We calculate the minimum direct gap and surface energy of 11 films with (001) faces with PBE, using the unnamed plane-wave code, and collect the results below.

```
crystal          crystal structure    film  minimum direct gap (eV)  surface energy (J/m²)
MgTe(001)                rock salt  17.9 Å                      0.8                   0.22
YSc2N3(001)                   Cmcm   7.0 Å                      0.5                   1.00
TiO2(001)                     Pnma   9.0 Å                      2.7                   0.73
YTaO4(001)                    P2_1  10.8 Å                      2.7                   1.67
SnF2(001)                 P4_12_12   6.4 Å                      3.1                   0.31
GeSnO4(001)                 P2_1/c  10.3 Å                      1.1                   1.20
MgSiO3(001)                   C2/m   5.6 Å                      2.8                   1.17
K2Au2GeSe4(001)               Fddd  11.8 Å                      1.6                   0.13
ScN(001)                 rock salt   6.8 Å                      0.2                   1.19
WPbO4(001)                  I4_1/a   6.1 Å                      3.7                   0.21
TaInO4(001)                   P2/c  10.4 Å                      2.6                   1.22
```

The minimum direct gap gives no useful indication of the surface energy here. At 1.67 J/m², the surface energy of YTaO4(001) is the highest in the set. K2Au2GeSe4(001) has the lowest, 0.13 J/m².